### Films with (111) faces, calculated density of states near the Fermi level and maximum atomic spin moment

The density of states near the Fermi level and maximum atomic spin moment of 8 films with (111) faces were calculated with LDA (VWN), using FLEUR, and are given in the table. The input structures are PBEsol relaxed structures.

| crystal | crystal structure | film | DOS within 0.2 eV of the Fermi level (states/eV per atom) | max. spin moment of an atom (μB) |
|---|---|---|---|---|
| FePd3(111) | Cu3Au type | 4.4 Å | 1.049 | 3.25 |
| Fe3Pt(111) | Cu3Au type | 4.2 Å | 1.357 | 2.73 |
| FeCo3(111) | Cu3Au type | 4.0 Å | 1.387 | 2.62 |
| Fe(111) | – | 7 Å, Fe at the surface | 1.361 | 2.58 |
| Fe7Ni2(111) | – | 7 Å, Ni at the surface | 1.313 | 2.55 |
| Fe7Co2(111) | – | 7 Å, Co at the surface | 1.265 | 2.38 |
| Co(111) | fcc | 10.0 Å | 1.159 | 1.71 |
| TiAg3(111) | Cu3Au type | 9.4 Å | 1.295 | 1.28 |

Density of states near the Fermi level is highest for FeCo3(111) (1.387 states/eV per atom) and lowest for FePd3(111) (1.049 states/eV per atom). Density of states near the Fermi level and maximum atomic spin moment are not clearly related here.